# Refractive index and band gap of crystals that contain magnesium: calculated values

The table lists 14 crystals that contain magnesium together with their refractive index and band gap. All values were calculated with HLE16 in VASP 6.6.1. Before these calculations, all structures had been relaxed with r2SCAN.

| crystal | long-wavelength refractive index | band gap (eV) |
|---|---|---|
| Mg3ZnS4 (P-43m) | 1.870 | 4.47 |
| Mg6SeS5 (P-62m) | 2.162 | 3.97 |
| Mg3SeS2 (Cmcm) | 2.196 | 3.77 |
| Mg2GaAgS4 (I-42m) | 1.967 | 3.47 |
| Mg3ZnSe4 (P-43m) | 1.994 | 3.47 |
| MgTe (wurtzite) | 2.076 | 3.41 |
| Mg6Se5S (P-62m) | 2.295 | 3.09 |
| MgSe (NiAs type) | 2.329 | 2.95 |
| Mg3ZnTe4 (P-43m) | 2.180 | 2.83 |
| Mg2GaAuS4 (I-42m) | 2.088 | 2.65 |
| Ca2MgN2 (Cc) | 2.335 | 1.89 |
| Mg3N2 (R-3c) | 2.273 | 1.78 |
| CaMg5N4 (C2) | 2.317 | 1.73 |
| Ca3Mg3N4 (C2) | 2.356 | 1.59 |

For Ca3Mg3N4 the refractive index is 2.356, the highest value in the table. For Mg3ZnS4 it is 1.870, the lowest value. The band gap and the refractive index are roughly opposed here. A larger band gap generally comes with a lower refractive index. An exception to the trend: Mg3SeS2 has a larger band gap than MgTe (3.77 eV against 3.41 eV), but a higher refractive index (2.196 against 2.076). We find the same kind of exception for Mg6Se5S and Mg2GaAuS4. Here Mg6Se5S has the larger band gap, 3.09 eV compared with 2.65 eV. Its refractive index should then follow the tendency. Instead, the refractive index of Mg6Se5S is higher, at 2.295 compared with 2.088 for Mg2GaAuS4. Of the crystals in the table, 3 contain calcium. Their average refractive index is 2.336. For the remaining crystals the average is 2.130. Look at Mg3ZnS4 1.870, Mg3ZnSe4 1.994, Mg3ZnTe4 2.180. The crystals differ only in one element, which descends its group. The refractive index increases throughout.